**Results for films with (110) faces that contain nitrogen: band gap and ionisation energy**

Calculated band gap and ionisation energy (method HSE06, code VASP) are tabulated for 9 films with (110) faces that contain nitrogen. The crystal structures had been relaxed beforehand with PBE.

| crystal | crystal structure | film | band gap (eV) | ionisation energy (eV) |
|---|---|---|---|---|
| BeSiN2(110) | I-42d | 10.1 Å | 3.726 | 7.02 |
| Al3PN2(110) | Cmc2_1 | 15.1 Å | 3.331 | 6.25 |
| Ge2N2O(110) | Imm2 | 8.8 Å | 2.972 | 7.71 |
| ScAlN2(110) | P4/mmm | 8.7 Å | 2.462 | 4.30 |
| YSc2AlN4(110) | – | 10 Å, Al at the surface | 1.456 | 5.17 |
| InN(110) | zinc blende | 7.1 Å | 1.311 | 5.91 |
| YScN2(110) | P4/mmm | 9.5 Å | 1.138 | 3.72 |
| YSc2InN4(110) | – | 10 Å, In at the surface | 1.009 | 4.51 |
| ScN(110) | rock salt | 16.0 Å | 1.003 | 3.80 |

The band gap ranges from 1.003 eV for ScN(110) to 3.726 eV for BeSiN2(110). The band gap follows the ionisation energy in most cases: a higher ionisation energy, a larger band gap. InN(110) has a higher ionisation energy than ScAlN2(110), 5.91 eV against 4.30 eV, but a smaller band gap, 1.311 eV against 2.462 eV. This runs against the trend. The 5 crystals that contain scandium have a mean band gap of 1.414 eV. For the others, the mean is 2.835 eV.